**Computed mean nearest-neighbour distance and surface energy for a set of films with (11-20) faces that contain carbon**

MACE 0.3.16 calculations at the MACE-MPA-0 level supplied the mean nearest-neighbour distance and surface energy of the 15 films with (11-20) faces that contain carbon collected here.

| crystal | crystal structure | film | mean nearest-neighbour distance (Å) | surface energy (J/m²) |
|---|---|---|---|---|
| Sc2CO(11-20) | P-6m2 | 3.8 Å | 2.0985 | 1.309 |
| CrC(11-20) | WC type | 8.0 Å | 1.9673 | 2.829 |
| TiTaWC3(11-20) | P3m1 | 7.7 Å | 2.1039 | 2.683 |
| TaSiC2(11-20) | P3m1 | 8.0 Å | 1.8967 | 1.694 |
| TaNbCN(11-20) | P3m1 | 8.9 Å | 2.1450 | 2.388 |
| TiSiC2(11-20) | P3m1 | 6.4 Å | 1.8824 | 1.852 |
| Nb3CN2(11-20) | P-6m2 | 6.0 Å | 2.1158 | 2.158 |
| KCaCO3F(11-20) | P-6m2 | 5.2 Å | 1.7994 | 0.454 |
| TaNbC(11-20) | P3m1 | 4.7 Å | 2.0985 | 2.938 |
| TiNbCN(11-20) | R3m | 6.1 Å | 2.0498 | 2.549 |
| TiSiGeC(11-20) | P3m1 | 3.6 Å | 1.9849 | 1.260 |
| SiPbC2(11-20) | R3m | 5.1 Å | 1.8946 | 0.695 |
| ZrNbC2(11-20) | R-3m | 8.0 Å | 2.1920 | 2.855 |
| HfTiCN(11-20) | R-3m | 4.7 Å | 2.1293 | 3.025 |
| TaNbC2(11-20) | P-6m2 | 5.5 Å | 2.0620 | 2.318 |

At the top stands HfTiCN(11-20), whose surface energy of 3.025 J/m² is the highest in the table. At the other end lies KCaCO3F(11-20), at 0.454 J/m². As a rule, though not without exceptions, the mean nearest-neighbour distance is larger where the surface energy is higher. One pair that goes against it is CrC(11-20) and Nb3CN2(11-20). Although CrC(11-20) has the higher surface energy, 2.829 J/m² compared with 2.158 J/m², its mean nearest-neighbour distance of 1.9673 Å is smaller than the 2.1158 Å of Nb3CN2(11-20). The 4 crystals that contain silicon have a mean surface energy of 1.375 J/m², against 2.319 J/m² for the rest.